Calculated formation energy and mean nearest-neighbour distance for crystals that contain bismuth

The formation energy and mean nearest-neighbour distance given here for 21 crystals that contain bismuth were obtained by calculation, using SevenNet-l3i5+D3(BJ) as implemented in SevenNet.

```
crystal	formation energy (eV/atom)	mean nearest-neighbour distance (Å)
Al2BiPO8 (P222)	-1.7549	1.74
LaAl2BiO6 (P4/nbm)	-2.8039	2.02
LiBiO2 (P4mm)	-1.5006	2.05
ScBiO3 (R3m)	-2.3535	2.14
ScBiO3 (cubic perovskite)	-2.1332	2.19
BiOF (Fddd)	-1.9024	2.32
Hg3Bi2S2Cl8 (C2/m)	-0.8464	2.61
CuBiCl4 (C2/m)	-0.8081	2.63
LiBiCl4 (C2/m)	-1.3697	2.63
AgBiSCl2 (Cmcm)	-0.7269	2.66
AgBiCl4 (C2/m)	-0.8737	2.73
Li9Bi2Sb (Immm)	-0.6238	2.80
Bi4Se3S3 (P2/m)	-0.4333	2.82
Bi2Sb2Te2Se3S (Cm)	-0.2837	2.85
Bi4Te2SeS3 (Pm)	-0.3322	2.85
InBi2SbTe4S2 (Pm)	-0.3316	2.87
Bi4Te2Se3S (Pm)	-0.3265	2.90
Bi2Sb2Te5Se (Pm)	-0.2182	2.96
Bi2Sb2Te5S (Cm)	-0.2330	2.97
Bi2Sb4Te8Se (Cm)	-0.1918	2.99
BiSbTe3 (R3m)	-0.1948	3.06
```

Looking at the mean nearest-neighbour distance and the formation energy side by side, the two tend to rise together. Compare ScBiO3 (R3m) with Al2BiPO8. Although ScBiO3 (R3m) has the larger mean nearest-neighbour distance (2.14 Å, against 1.74 Å for Al2BiPO8), its formation energy of -2.3535 eV/atom is lower than the -1.7549 eV/atom of Al2BiPO8. The mean nearest-neighbour distance hardly separates LaAl2BiO6 (2.02 Å) from LiBiO2 (2.05 Å), whereas the formation energy does: -2.8039 eV/atom for LaAl2BiO6 and -1.5006 eV/atom for LiBiO2. The largest mean nearest-neighbour distance in the table belongs to BiSbTe3, at 3.06 Å. The smallest belongs to Al2BiPO8, at 1.74 Å.